The table below lists the maximum atomic spin moment and substitution energy of 9 cobalt-doped crystals. All values were calculated with PBE in Quantum ESPRESSO.

| crystal | crystal structure | defect | max. spin moment of an atom (μB) | substitution energy (eV) |
|---|---|---|---|---|
| LiRhO2 | Fd-3m | Co-doped, cell of 32 atoms | 2.01 | 4.37 |
| NaLi7O4 | P-43m | Co-doped, cell of 48 atoms | 1.70 | 2.83 |
| CdPd5Se | P4/mmm | Co-doped, cell of 28 atoms | 2.36 | 1.84 |
| MnB2 | P6/mmm | Co-doped, cell of 24 atoms | 1.86 | 1.22 |
| CuAgS | Cmcm | Co-doped, +1.5% biaxial strain in the (001) plane, cell of 24 atoms | 1.68 | 0.94 |
| Au | fcc | Co-doped, cell of 27 atoms | 2.05 | 0.92 |
| Ru4Si3Ge | R3 | Co-doped, cell of 32 atoms | 0.77 | 0.44 |
| Pd2Ir | CdI2 type | Co-doped, cell of 27 atoms | 2.08 | −0.05 |
| ScBSe3 | I-4m2 | Co-doped, −1.5% biaxial strain in the (001) plane, cell of 25 atoms | 2.11 | −0.98 |

Co-doped LiRhO2 has the highest substitution energy in the table (4.37 eV), and Co-doped ScBSe3 the lowest (−0.98 eV). Sorting the table by substitution energy does not bring the maximum atomic spin moment into any recognizable order. All defects considered here are neutral. Their energies refer to exchange of atoms with the pure elements.